Using Quantum ESPRESSO and rev-vdW-DF2, I worked out the band gap and formation energy of 10 crystals of 5 elements. The results are gathered in the table. The mean atomic mass in the table follows from the formula alone, not from any calculation.

```
crystal          structure  mean atomic mass (u)  band gap (eV)  formation energy (eV/atom)
Sc2Ge2Sb2Te3Se5         Pm                 89.74           0.00                       −0.67
ZrMoSn2Se4S4          P3m1                 72.39           0.00                       −0.68
ReMo3Te2SeS5            Pm                 80.71           0.00                       −0.61
Hf2W2Te6SeS             Pm                133.44           0.00                       −0.46
GeSnBi2Sb2Te8         C2/m                133.83           0.22                       −0.18
Ge3PbTe2SeS             Pm                 98.92           0.26                       −0.24
Bi3Sb3Te3Se4S2          P1                117.00           0.48                       −0.25
WMo3Te6SeS              Pm                112.36           0.62                       −0.32
WMo3Te4Se3S             Pm                104.26           0.73                       −0.44
WMo3TeSe3S4             Pm                 80.37           0.74                       −0.77
```

- Of all the crystals in the table, GeSnBi2Sb2Te8 has the highest formation energy, −0.18 eV/atom. The lowest formation energy, −0.77 eV/atom, belongs to WMo3TeSe3S4.
- Crystals with a higher mean atomic mass mostly turn out to have a higher formation energy as well.
- The rule does not hold for Hf2W2Te6SeS compared with Ge3PbTe2SeS. Its mean atomic mass is higher (133.44 u versus 98.92 u), but its formation energy is lower (−0.46 eV/atom versus −0.24 eV/atom).
- For Hf2W2Te6SeS and GeSnBi2Sb2Te8, the mean atomic masses of 133.44 u and 133.83 u are practically the same, while the formation energies of −0.46 eV/atom and −0.18 eV/atom differ clearly.